The table lists bulk modulus and density of states near the Fermi level for 13 crystals of space group P6_3/mmc. All values were calculated with r2SCAN in the unnamed plane-wave code.

\begin{tabular}{lrr}
\hline
crystal & bulk modulus (GPa) & DOS within 0.2 eV of the Fermi level (states/eV per atom) \\
\hline
Zr2TlC & 125 & 0.28 \\
Zr2RuN & 198 & 0.35 \\
LiAgGe & 65 & 0.30 \\
TaC & 268 & 0.41 \\
Zr2AlC & 131 & 0.31 \\
Zr2InC & 126 & 0.26 \\
Pt2Bi3 & 103 & 0.46 \\
MnAl2Si & 153 & 0.43 \\
Sc2Ge & 86 & 1.26 \\
Zr2HfC & 128 & 0.49 \\
CdWN2 & 220 & 0.09 \\
BaNbS3 & 53 & 0.30 \\
Ti2AlB & 117 & 0.58 \\
\hline
\end{tabular}

The highest density of states near the Fermi level belongs to Sc2Ge, at 1.26 states/eV per atom. The lowest belongs to CdWN2, at 0.09 states/eV per atom. No clear trend links the bulk modulus to the density of states near the Fermi level here.